### Computed change in volume per atom and distance to the site's neighbours of point defects in crystals that contain sulfur

The table lists 17 point defects in crystals that contain sulfur together with their change in volume per atom and distance to the site's neighbours. All values were calculated with PET-OMat-S+D3(BJ) in UPET 0.3.1.

| crystal | crystal structure | defect | change in volume (%) | mean distance to neighbours (Å) |
|---|---|---|---|---|
| MgAl2Se2S2 | R-3m | P-doped, −2.4% biaxial strain in the (0001) plane, cell of 28 atoms | -1.8 | 2.319 |
| Ga4TeSe2S | P3m1 | P-doped, cell of 32 atoms | -0.6 | 2.363 |
| Ga8Se7S | P3m1 | 4.76% As | -0.2 | 2.418 |
| WMo2Se3S3 | Cm | 16.7% P | -0.6 | 2.453 |
| W3MoSe5S3 | P3m1 | Cl-doped, cell of 36 atoms | -0.5 | 2.456 |
| W2Mo2Se3S5 | P3m1 | Nb-doped, cell of 36 atoms | 0.2 | 2.457 |
| MgZn2CdS4 | P3m1 | 25% P | -0.5 | 2.479 |
| WMoS4 | P-6m2 | In-doped, +3% biaxial strain in the (0001) plane, cell of 24 atoms | 0.1 | 2.555 |
| MoS2 | P6_3/mmc | As-doped, +1.5% biaxial strain in the (0001) plane, cell of 24 atoms | -0.3 | 2.566 |
| WMoSe3S | P3m1 | As-doped, −2% biaxial strain in the (0001) plane, cell of 24 atoms | -0.3 | 2.571 |
| WSeS | P-6m2 | Br-doped, cell of 48 atoms | 0.0 | 2.583 |
| WSnSeS3 | P3m1 | As-doped, −1% biaxial strain in the (0001) plane, cell of 24 atoms | -0.5 | 2.596 |
| W2Mo2Se5S3 | P3m1 | In-doped, cell of 36 atoms | 1.9 | 2.680 |
| ZrSnSe2S2 | P3m1 | In-doped, cell of 24 atoms | 0.2 | 2.680 |
| TaAgS3 | Pnma | 12.5% Ca | 3.0 | 2.731 |
| SnSeS | P2_1/m | I-doped, cell of 24 atoms | 2.6 | 3.045 |
| Sb2SeSI2 | P2_1/m | 12.5% Pb | 0.8 | 3.076 |

TaAgS3 with 12.5% Ca has the largest change in volume per atom in the table, 3.0 %. At the other end, P-doped MgAl2Se2S2 has the smallest change in volume per atom, -1.8 %. Compare the columns for distance to the site's neighbours and change in volume per atom. Where the distance to the site's neighbours is larger, the change in volume per atom is mostly larger too. The tendency does not hold everywhere. Take As-doped WSnSeS3 and Nb-doped W2Mo2Se3S5. The distance to the site's neighbours of As-doped WSnSeS3 is 2.596 Å and that of Nb-doped W2Mo2Se3S5 is 2.457 Å, so As-doped WSnSeS3 has the larger distance to the site's neighbours. Even so, the change in volume per atom of As-doped WSnSeS3 is smaller than that of Nb-doped W2Mo2Se3S5, -0.5 % compared with 0.2 %.